Listed below are 11 crystals of space group P-3m1 that contain arsenic with their band gap and lattice parameter a, calculated in GPAW at the r2SCAN level. The calculations do not determine the mean atomic mass, which the formula gives.

| crystal | mean atomic mass (u) | band gap (eV) | a (Å) |
|---|---|---|---|
| SrMg2As2 | 57 | 1.745 | 4.416 |
| CaMg2As2 | 48 | 1.679 | 4.350 |
| As2O3 | 40 | 0.980 | 3.560 |
| CaBe2As2 | 42 | 0.979 | 3.881 |
| CaCd2As2 | 83 | 0.750 | 4.406 |
| SrZn2As2 | 74 | 0.729 | 4.211 |
| Zr2As2S | 73 | 0.726 | 3.793 |
| SrCd2As2 | 92 | 0.657 | 4.474 |
| BaCd2As2 | 102 | 0.653 | 4.548 |
| V4AsPC2 | 42 | 0.000 | 3.094 |
| In3AsP2 | 80 | 0.000 | 3.916 |

- Of all entries, BaCd2As2 has the largest lattice parameter a (4.548 Å) and V4AsPC2 the smallest lattice parameter a (3.094 Å).
- Crystals with a higher mean atomic mass tend to have a larger lattice parameter a.
- In3AsP2 and SrMg2As2 depart from this tendency. The mean atomic mass of In3AsP2 is higher (80 u against 57 u), but its lattice parameter a is smaller (3.916 Å against 4.416 Å).
- The mean lattice parameter a is 4.476 Å among the 3 crystals that contain cadmium and 3.903 Å among the others.